### Band gap and formation energy of crystals of two elements

The band gap and formation energy of 6 crystals of two elements were calculated with r2SCAN+D4 in the unnamed plane-wave code and are gathered in the table that follows. The mean atomic mass in the table is not a calculated result but follows directly from the chemical formula.

```
crystal,band gap (eV),mean atomic mass (u),formation energy (eV/atom)
Nb2O5 (C2/c),3.09,38.0,-2.935
Li2O2 (P6_3/mmc),2.45,11.5,-1.561
Al4C3 (R-3m),1.70,20.6,-0.227
PbSe (Cmcm),1.23,143.1,-0.641
NaSe (P6_3/mmc),0.85,51.0,-0.987
CdS (rock salt),0.75,72.2,-0.753
```

At 3.09 eV, the band gap of Nb2O5 is the largest listed, whereas that of CdS, at 0.75 eV, is the smallest. There is a broad tendency for the band gap to move opposite to the mean atomic mass, so that a higher mean atomic mass mostly comes with a smaller band gap. Among the crystals that break the pattern are Nb2O5 and Li2O2, where a higher mean atomic mass for Nb2O5 (38.0 u against 11.5 u) goes with a larger band gap (3.09 eV against 2.45 eV).